The calculations used LDA as implemented in GPAW 26.7.0. They were carried out for 10 crystals that contain barium. The table gives the resulting effective electron mass and minimum direct gap. Before these calculations, all structures were relaxed with PBEsol. Unlike the other columns, the mean atomic mass is fixed by the formula.

| crystal | structure | mean atomic mass (u) | electron mass (mₑ) | minimum direct gap (eV) |
|---|---|---|---|---|
| BaCuTeF | P4/nmm | 86.87 | 0.32 | 0.851 |
| Ba2ZrHfO6 | P4/mmm | 64.04 | 0.47 | 3.405 |
| BaPbC2S2N2Cl2 | Pm | 53.16 | 0.78 | 2.809 |
| Ba2ZrPbO6 | P4/mmm | 66.91 | 0.21 | 0.904 |
| BaSn2PbO6 | P4/mmm | 67.79 | 0.22 | 1.777 |
| BaSrTi2O6 | R3m | 41.67 | 0.75 | 2.079 |
| BaCuSeF | P4/nmm | 74.71 | 0.41 | 1.330 |
| BaSrHf2O6 | R3m | 67.79 | 0.46 | 3.544 |
| Ba2MgTeO6 | Fm-3m | 52.26 | 0.34 | 1.952 |
| Ba2TiPbO6 | P4mm | 62.57 | 0.45 | 1.580 |

- BaSrHf2O6 has the largest minimum direct gap of the table, 3.544 eV. BaCuTeF has the smallest, 0.851 eV.
- The table shows a tendency. A larger effective electron mass usually comes with a larger minimum direct gap.
- An exception appears with BaPbC2S2N2Cl2 and BaSrHf2O6. With 0.78 mₑ, BaPbC2S2N2Cl2 has the larger effective electron mass, while BaSrHf2O6 has 0.46 mₑ. The minimum direct gap of BaPbC2S2N2Cl2, 2.809 eV, is smaller than the 3.544 eV of BaSrHf2O6.
- A further counterexample is BaCuSeF compared with BaSn2PbO6. The effective electron mass of BaCuSeF is 0.41 mₑ. The effective electron mass of BaSn2PbO6 is 0.22 mₑ. Even so, the minimum direct gap of BaCuSeF is smaller: 1.330 eV for BaCuSeF against 1.777 eV for BaSn2PbO6.